Calculated Poisson's ratio, formation energy and bulk modulus for a set of crystals that contain titanium

The following table summarizes calculated Poisson's ratio, formation energy and bulk modulus for 7 crystals that contain titanium. The calculations employed r2SCAN as implemented in VASP.

| crystal | structure | Poisson's ratio | formation energy (eV/atom) | bulk modulus (GPa) |
|---|---|---|---|---|
| TiPbBi2O6 | R3 | 0.432 | -1.870 | 84 |
| Ti2Pb2O5 | P4/mmm | 0.284 | -2.280 | 115 |
| TiSi2 | Fddd | 0.178 | -0.519 | 149 |
| TiN | zinc blende | 0.313 | -1.669 | 215 |
| TiO2 | rutile | 0.283 | -3.361 | 235 |
| Ti3GaN4 | Pm-3m | 0.268 | -1.415 | 265 |
| TiTaC2 | P4/mmm | 0.200 | -0.952 | 306 |

The formation energy ranges from -3.361 eV/atom for TiO2 to -0.519 eV/atom for TiSi2. Crystals with a higher formation energy tend to have a lower Poisson's ratio. This tendency is not without exceptions. Although TiPbBi2O6 has the higher formation energy (-1.870 eV/atom against -3.361 eV/atom for TiO2), its Poisson's ratio of 0.432 is higher than that of TiO2, 0.283. Crystals that contain oxygen, 3 in number, show a mean formation energy of -2.504 eV/atom, whereas the others show a mean of -1.139 eV/atom.